Films that contain palladium: calculated mean nearest-neighbour distance, work function and density of states near the Fermi level

Using PBE in CP2K, we computed the mean nearest-neighbour distance, work function and density of states near the Fermi level of 13 films that contain palladium. The table summarizes what came out.

```
crystal         crystal structure                     film  mean nearest-neighbour distance (Å)  work function (eV)  DOS within 0.2 eV of the Fermi level (states/eV per atom)
PdPt(10-10)                     –   9 Å, Pt at the surface                                 2.66                5.78                                                       1.59
AuPdPt3(100)                    –   8 Å, Au at the surface                                 2.71                5.39                                                       1.39
Pd2Pt3(100)                     –   8 Å, Pd at the surface                                 2.71                5.18                                                       1.71
PdPtSi2(010)               Pmn2_1                    5.6 Å                                 2.43                4.94                                                       0.58
PdIrGe(100)                P4/nmm                    3.9 Å                                 2.54                4.91                                                       0.95
Cu2Pd5(100)                  C2/m                   16.4 Å                                 2.65                4.90                                                       1.33
Cu2Pd7(311)                     –  10 Å, Cu at the surface                                 2.65                4.84                                                       1.63
Ni4PdSi5(001)                   –  11 Å, Pd at the surface                                 2.36                4.67                                                       0.38
ZnPd2(010)                   Pnma                    4.2 Å                                 2.60                4.62                                                       0.46
NiPdSi2(001)               P2_1/m                   11.7 Å                                 2.34                4.52                                                       0.43
TiPdSi2(100)               Pmn2_1                    9.8 Å                                 2.51                4.43                                                       0.47
PdPtGe2(010)               Pmn2_1                   17.4 Å                                 2.53                4.41                                                       0.39
LaPdRuSn2(100)              I-4m2                    8.9 Å                                 2.70                3.75                                                       0.73
```

In most rows, a higher density of states near the Fermi level is paired with a larger mean nearest-neighbour distance. Treat this as a tendency, not a rule. A counterexample: Cu2Pd7(311) (density of states near the Fermi level 1.63 states/eV per atom, mean nearest-neighbour distance 2.65 Å) and LaPdRuSn2(100) (density of states near the Fermi level 0.73 states/eV per atom, mean nearest-neighbour distance 2.70 Å). The density of states near the Fermi level of Cu2Pd7(311) is higher, yet its mean nearest-neighbour distance is smaller.